### Computed volume per atom and formation energy for crystals of space group P6/mmm that contain platinum

We calculate the volume per atom and formation energy of 7 crystals of space group P6/mmm that contain platinum with PBEsol, using VASP, and collect the results in the table below.

| crystal | volume per atom (Å³) | formation energy (eV/atom) |
|---|---|---|
| Sr2PtGe3 | 32.10 | 0.0950 |
| LaPt5 | 18.25 | −0.7358 |
| YPt5 | 17.70 | −0.6635 |
| LuPt5 | 17.53 | −0.5889 |
| CaHfPt10 | 17.41 | −0.4040 |
| ScPt5 | 17.23 | −0.4686 |
| Ce2Pt3Ru3B4 | 13.44 | −0.5374 |

We find no clear connection between the formation energy and the volume per atom of these crystals. The volume per atom ranges from 13.44 Å³ for Ce2Pt3Ru3B4 to 32.10 Å³ for Sr2PtGe3. In the series ScPt5 17.23 Å³, YPt5 17.70 Å³, LaPt5 18.25 Å³, where only one element moves down its group, the volume per atom rises at every step.